Table of formation energy, effective electron mass and density for crystals that contain aluminium

Values of formation energy, effective electron mass and density are given for 10 crystals that contain aluminium. They were obtained from PBEsol calculations run in GPAW 26.7.0.

| crystal | structure | formation energy (eV/atom) | electron mass (mₑ) | density (g/cm³) |
|---|---|---|---|---|
| AlBi3O6 | R3 | −1.581 | 1.413 | 8.871 |
| LuScAl2S6 | P2_1/c | −1.418 | 1.377 | 3.960 |
| AlCuS2 | R-3m | −0.731 | 0.377 | 3.501 |
| AlGaTeSeS | Cc | −0.639 | 0.361 | 4.187 |
| Li2AlInTe4 | I-4 | −0.618 | 0.486 | 4.459 |
| AlGa3TeSeS2 | P1 | −0.490 | 0.357 | 4.071 |
| SrAlSnH | P3m1 | −0.486 | 0.215 | 4.517 |
| Zn2AlCuTe4 | Ama2 | −0.337 | 0.123 | 5.553 |
| Al5Sb2As2P | Cm | −0.304 | 0.334 | 3.761 |
| Al3GaIn4As8 | I-4m2 | −0.290 | 0.035 | 4.948 |

Crystals with a higher formation energy tend to have a smaller effective electron mass. A deviation: Li2AlInTe4 has formation energy −0.618 eV/atom and effective electron mass 0.486 mₑ, while AlCuS2 has formation energy −0.731 eV/atom and effective electron mass 0.377 mₑ. Although the formation energy of Li2AlInTe4 is higher, its effective electron mass is larger. Extremes of formation energy: maximum −0.290 eV/atom (Al3GaIn4As8), minimum −1.581 eV/atom (AlBi3O6).